# Table of volume per atom, formation energy and density for crystals of space group Cm that contain selenium

Calculations with PET-OMat-S in UPET gave the volume per atom, formation energy and density of 18 crystals of space group Cm that contain selenium, which the table reports. The mean atomic mass is taken from the formula, not calculated.

| crystal | volume per atom (Å³) | formation energy (eV/atom) | density (g/cm³) | mean atomic mass (u) |
|---|---|---|---|---|
| ZrSeS | 25.27 | -1.45 | 4.430 | 67.4 |
| Ti4TeSe2S5 | 21.65 | -1.15 | 4.074 | 53.1 |
| Mg5CdSe6 | 27.42 | -1.15 | 3.571 | 59.0 |
| MgCdSe2 | 28.36 | -0.94 | 4.313 | 73.7 |
| MgZn2CdSeS3 | 23.23 | -0.88 | 3.956 | 55.3 |
| Mg3Sn2PbSe3S3 | 23.37 | -0.85 | 5.037 | 70.9 |
| Mg2ZnHgSe4 | 27.01 | -0.83 | 4.846 | 78.8 |
| Zn4CdSe2S3 | 22.62 | -0.73 | 4.611 | 62.8 |
| Cd5SeS4 | 26.86 | -0.64 | 4.756 | 76.9 |
| MgMnTeSe | 23.13 | -0.60 | 5.129 | 71.5 |
| Cd5Te2Se2S | 31.49 | -0.55 | 5.311 | 100.7 |
| Be6Te5Se | 21.79 | -0.44 | 4.896 | 64.3 |
| Al4TeSe2S | 25.14 | -0.41 | 3.513 | 53.2 |
| GePbSb2TeSe4 | 30.31 | -0.25 | 5.886 | 107.4 |
| Hg5SeS4 | 27.72 | -0.14 | 7.250 | 121.0 |
| Ge6Te5Se | 27.67 | -0.12 | 5.765 | 96.1 |
| Cu2AuAsSeS3 | 20.85 | -0.08 | 5.716 | 71.8 |
| Pb4Se3S5 | 28.28 | 0.01 | 5.998 | 102.2 |

- Of all entries, Cd5Te2Se2S has the largest volume per atom (31.49 Å³) and Cu2AuAsSeS3 the smallest volume per atom (20.85 Å³).
- Across the table, the mean atomic mass mostly increases with the volume per atom.
- Al4TeSe2S and Cu2AuAsSeS3 depart from this tendency. The volume per atom of Al4TeSe2S is larger (25.14 Å³ against 20.85 Å³), but its mean atomic mass is lower (53.2 u against 71.8 u).
- The volume per atom of MgCdSe2, 28.36 Å³, is close to that of Pb4Se3S5, 28.28 Å³. Their mean atomic masses differ clearly: 73.7 u against 102.2 u.